# Crystals that contain ruthenium: density, formation energy and mean nearest-neighbour distance

For 10 crystals that contain ruthenium we calculated the density, formation energy and mean nearest-neighbour distance with optB86b-vdW, using VASP. The results are collected in the table below. The mean atomic mass is not a calculated quantity but follows directly from the chemical formula.

```
crystal              density (g/cm³)  mean atomic mass (u)  formation energy (eV/atom)  mean nearest-neighbour distance (Å)
Ru3SnC (Pm-3m)                10.658                 86.79                      0.0367                                2.206
Ru2P (antifluorite)            9.165                 77.70                     −0.2492                                2.394
AlRu2Si (P4/mmm)               8.282                 64.30                     −0.6691                                2.538
NiRu2 (P4/nmm)                11.388                 86.94                      0.1114                                2.566
AlRu (CsCl type)               7.945                 64.03                     −0.6243                                2.590
BaRu2As2 (I4/mmm)              7.691                 97.86                     −0.6707                                2.635
AlRu7 (Fm-3m)                 11.198                 91.81                      0.0318                                2.680
RhRu3 (Cu3Au type)            12.377                101.53                      0.0758                                2.681
Rh3Ru (Cu3Au type)            12.412                102.45                      0.0350                                2.686
Sc4Al3Ru (Im-3m)               4.116                 45.23                     −0.5133                                2.873
```

In general, the formation energy tends to be higher where the density is higher. AlRu2Si and Sc4Al3Ru depart from this pattern: with 8.282 g/cm³ against 4.116 g/cm³, AlRu2Si has the higher density, yet its formation energy of −0.6691 eV/atom is lower than the −0.5133 eV/atom found for Sc4Al3Ru.

Values of the formation energy range from −0.6707 eV/atom for BaRu2As2 to 0.1114 eV/atom for NiRu2. Crystals that contain aluminium, of which there are 4, show a mean formation energy of −0.4437 eV/atom, against −0.1102 eV/atom for the rest of the table.